# Crystals that contain aluminium: calculated minimum direct gap, effective hole mass and effective electron mass

This table collects the minimum direct gap, effective hole mass and effective electron mass of 9 crystals that contain aluminium. Each value was calculated in CP2K 2026.2 with LDA. Before these calculations, all structures were relaxed with PBE. Calculations of this kind do not show whether all of these crystals can be made, and some of them exist only on paper.

```
crystal     structure  minimum direct gap (eV)  hole mass (mₑ)  electron mass (mₑ)
Al4Ga3As7         R3m                    0.606            0.12               0.047
NaAlAsI          Fmmm                    1.140            0.92               0.144
Al3In4BN8          Cm                    0.759            0.44               0.162
Al5Ga2InN8      P-42m                    2.421            0.55               0.247
Sc3Al2N5         Immm                    0.956            0.40               0.312
Al5AsP4           R3m                    2.156            0.39               0.327
Al2GaBN4         P3m1                    3.461            0.76               0.334
Al7As5P2          R3m                    1.813            0.26               0.361
ScAlGa2O6          R3                    3.771            2.16               0.362
```

Crystals with a larger effective electron mass tend to have a larger minimum direct gap as well. The trend does not hold for Al7As5P2 and Al5Ga2InN8. Although the effective electron mass of Al7As5P2 is larger, at 0.361 mₑ compared with 0.247 mₑ, its minimum direct gap is smaller: 1.813 eV against 2.421 eV.